**Table of minimum optical phonon frequency, maximum zone-centre phonon frequency without LO shift and mean nearest-neighbour distance for crystals of two elements**

PBE calculations in GPAW gave the minimum optical phonon frequency, maximum zone-centre phonon frequency without LO shift and mean nearest-neighbour distance listed here for 12 crystals of two elements.

```
crystal          min. optical phonon at Γ (cm⁻¹)  max. phonon at Γ, no LO shift (cm⁻¹)  mean nearest-neighbour distance (Å)
Ca3In (Fm-3m)                               80.1                                180.41                                 3.49
ZnGa2 (P4/mmm)                              44.5                                188.67                                 2.68
NbMn (R-3m)                                146.9                                233.24                                 2.59
Ga2Cu (P4/mmm)                              40.5                                221.06                                 2.57
ZrSe2 (I-42d)                               42.1                                260.24                                 2.54
MoP (I4_1md)                               146.6                                426.24                                 2.46
SiGe5 (P-62m)                               56.7                                434.79                                 2.44
ZrO2 (I4_1/amd)                            135.6                                581.48                                 2.08
MgF2 (Pnma)                               -100.2                                500.20                                 1.97
CuO (P4_2/mmc)                             169.8                                522.39                                 1.97
GeF2 (Pnma)                               -100.4                                519.32                                 1.96
SrO2 (I4/mmm)                              -25.8                                888.87                                 1.88
```

The highest maximum zone-centre phonon frequency without LO shift belongs to SrO2 at 888.87 cm⁻¹, the lowest maximum zone-centre phonon frequency without LO shift to Ca3In at 180.41 cm⁻¹. Crystals with a higher maximum zone-centre phonon frequency without LO shift mostly have a smaller mean nearest-neighbour distance.

Not all crystals follow this. ZrO2 has a higher maximum zone-centre phonon frequency without LO shift than GeF2 (581.48 cm⁻¹ against 519.32 cm⁻¹) but a larger mean nearest-neighbour distance (2.08 Å against 1.96 Å). Mean maximum zone-centre phonon frequency without LO shift: 664.25 cm⁻¹ for the 3 crystals that contain oxygen, 329.35 cm⁻¹ for the others. In this table a negative frequency denotes an imaginary mode. Its presence means the structure is unstable as given.